Below, 17 crystals that contain zirconium are compared by their Young's modulus, elastic constant C11, minimum optical phonon frequency and elastic constant C13. Every entry is a calculated result, obtained with PET-OMat-S in UPET.

| crystal | Young's modulus (GPa) | C11 (GPa) | min. optical phonon at Γ (cm⁻¹) | C13 (GPa) |
|---|---|---|---|---|
| Zr2HfCN2 (I4/mmm) | 373 | 432.4 | 151.81 | 110.98 |
| Zr2MoN3 (P-3m1) | 235 | 337.1 | 134.72 | 198.35 |
| ZrNb2CN2 (P3m1) | 343 | 433.9 | 111.20 | 201.07 |
| ZrO2 (P4_2/nmc) | 157 | 348.4 | 91.65 | 55.63 |
| Zr2FeCu3 (R-3m) | 115 | 176.3 | 88.00 | 82.83 |
| ZrNb4C2N3 (P-6m2) | 341 | 465.2 | 79.50 | 126.57 |
| Zr2Hf3CN4 (R3m) | 361 | 428.0 | 77.72 | 160.48 |
| Mg2ZrHfS6 (R3) | 79 | 116.8 | 75.01 | 47.69 |
| Zr2Hf2NbN5 (I4/mmm) | 323 | 430.7 | 74.44 | 134.35 |
| ZrHfTaN3 (P-3m1) | 301 | 410.9 | 68.49 | 218.81 |
| ZrMoTe8 (P422) | 46 | 69.6 | 64.68 | 4.67 |
| ZrHfPd6 (P4/mmm) | 197 | 243.2 | 57.12 | 133.03 |
| ZrW3N4 (P3m1) | 125 | 268.6 | 42.80 | 220.18 |
| Zr3Hf2In (P-6m2) | 112 | 147.0 | 40.43 | 56.46 |
| ZrGe5Pb4 (I-4) | 15 | 44.1 | 23.77 | 35.95 |
| ZrPdTe4 (P-3m1) | 36 | 75.7 | 19.01 | 18.49 |
| ZrCdSeO2 (P4/mmm) | 113 | 317.2 | -242.91 | 19.92 |

The minimum optical phonon frequency ranges from -242.91 cm⁻¹ for ZrCdSeO2 to 151.81 cm⁻¹ for Zr2HfCN2. In general, the minimum optical phonon frequency rises with the Young's modulus, though not in every case. The tendency does not hold for Zr2Hf3CN4 and Zr2MoN3. Of the two, Zr2Hf3CN4 has the higher Young's modulus, at 361 GPa compared with 235 GPa. Its minimum optical phonon frequency, however, is lower: 77.72 cm⁻¹ compared with 134.72 cm⁻¹. ZrHfTaN3 and Zr2FeCu3 likewise do not follow the tendency. With 301 GPa, ZrHfTaN3 has a higher Young's modulus than Zr2FeCu3, which reaches 115 GPa. The minimum optical phonon frequency of ZrHfTaN3 is nonetheless lower, at 68.49 cm⁻¹ against 88.00 cm⁻¹. The Young's modulus hardly separates Zr3Hf2In (112 GPa) from ZrCdSeO2 (113 GPa). The minimum optical phonon frequency does, with 40.43 cm⁻¹ against -242.91 cm⁻¹. Negative entries in the phonon table are to be read as imaginary frequencies. An imaginary frequency means that the structure cannot remain stable in this form.